## Calculated densities of states at the Fermi level of crystals of three elements

Listed below are 12 crystals of three elements together with their densities of states at the Fermi level, as calculated with LDA (VWN) in FLEUR. Before these calculations, all structures were relaxed with PBE. The mean atomic mass column needs no calculation, since it is fixed by the formula of each crystal.

| crystal | DOS at the Fermi level (states/eV per atom) | mean atomic mass (u) |
|---|---|---|
| TiVSi2 (Cmmm) | 0.65 | 38.7 |
| CoCuSi4 (R-3m) | 0.28 | 39.1 |
| CuPdSi4 (R-3m) | 0.29 | 47.1 |
| NbVSi2 (Cmmm) | 0.66 | 50.0 |
| VMoSi2 (Cmmm) | 0.77 | 50.8 |
| LaCuO2 (P3m1) | 0.18 | 58.6 |
| Ni4SiGe3 (R3) | 0.32 | 60.1 |
| LaAgO2 (P-6m2) | 0.08 | 69.7 |
| RuPbO3 (cubic perovskite) | 0.70 | 71.3 |
| Ga2SbP (P3m1) | 0.07 | 73.0 |
| Pd4SiGe3 (R3) | 0.33 | 84.0 |
| LaAuO2 (P-6m2) | 0.30 | 92.0 |

Of the crystals in the table, VMoSi2 has the highest density of states at the Fermi level, at 0.77 states/eV per atom, and Ga2SbP the lowest, at 0.07 states/eV per atom. The mean atomic mass does not follow the density of states at the Fermi level in any recognisable way across this set. If we separate out the 3 crystals that contain vanadium, their mean density of states at the Fermi level comes to 0.69 states/eV per atom, while the rest average 0.28 states/eV per atom.